I ran r2SCAN calculations in VASP on 9 crystals of space group P4/mmm, and the table below collects their effective electron masses. Structures had been relaxed with PBEsol prior to these runs. The column for mean atomic mass is derived from each formula, not computed.

<table>
<tr><th>crystal</th><th>electron mass (mₑ)</th><th>mean atomic mass (u)</th></tr>
<tr><td>Cs2SnPbI6</td><td>0.12</td><td>135.31</td></tr>
<tr><td>BaCaSn2O6</td><td>0.22</td><td>51.08</td></tr>
<tr><td>Rb2LiBiCl6</td><td>0.23</td><td>59.96</td></tr>
<tr><td>BaSrHf2O6</td><td>0.47</td><td>67.79</td></tr>
<tr><td>BaSrZr2O6</td><td>0.50</td><td>50.34</td></tr>
<tr><td>BaSrF4</td><td>0.59</td><td>50.16</td></tr>
<tr><td>BaSrTi2O6</td><td>0.60</td><td>41.67</td></tr>
<tr><td>Sr2HfTiO6</td><td>0.69</td><td>49.76</td></tr>
<tr><td>Ba3ZrTi2O9</td><td>0.70</td><td>49.53</td></tr>
</table>

The largest effective electron mass in the table belongs to Ba3ZrTi2O9, at 0.70 mₑ, and the smallest to Cs2SnPbI6, at 0.12 mₑ. I see a tendency for a larger effective electron mass to go with a lower mean atomic mass. It is not without exceptions. Compare BaSrHf2O6 with BaCaSn2O6: BaSrHf2O6 has the larger effective electron mass (0.47 mₑ versus 0.22 mₑ), but a mean atomic mass (67.79 u) that is higher than that of BaCaSn2O6 (51.08 u). Mean effective electron mass: 0.66 mₑ for the 3 crystals that contain titanium, 0.35 mₑ for all others. Down the group, the effective electron mass drops step by step: BaSrTi2O6 0.60 mₑ, BaSrZr2O6 0.50 mₑ, BaSrHf2O6 0.47 mₑ.

Caveat: calculations of this kind say nothing about whether all of these crystals can be made, and some have only been described on paper.